Lattice parameter a and elastic constant C11, crystals of space group R3m

14 crystals of space group R3m with their lattice parameter a and elastic constant C11, calculated with PET-MAD-S 1.6+D3(BJ) in UPET 0.3.1. Unlike the other columns, mean atomic mass follows directly from the formula.

```
crystal	mean atomic mass (u)	a (Å)	C11 (GPa)
BiSbS3	85	3.97	85.80
GaInSeS	74	3.79	86.27
GaCuTeS	73	3.98	112.89
TiSiC2	25	3.18	373.16
BiAsTe2Se	124	4.12	72.89
In2SeS	85	3.94	75.67
AlIn4As5	86	4.23	101.94
ZnTe	96	4.29	84.45
ScInN2	47	3.49	226.74
Zn2TeSe	84	4.14	95.31
YSc2GaN4	38	3.21	375.45
Hg2TeSe	152	4.49	63.43
Ga5Sb2P3	69	4.02	122.50
Cd2TeSe	108	4.45	65.75
```

Elastic constant C11 tends to fall as mean atomic mass rises in this table. For AlIn4As5 the mean atomic mass is higher than for GaInSeS (86 u, 74 u), but the elastic constant C11 is higher (101.94 GPa, 86.27 GPa).

Of all entries, YSc2GaN4 has the highest elastic constant C11 and Hg2TeSe the lowest elastic constant C11, with 375.45 GPa and 63.43 GPa. Elastic constant C11 falls steadily along Zn2TeSe 95.31 GPa, Cd2TeSe 65.75 GPa, Hg2TeSe 63.43 GPa, where one element moves down its group.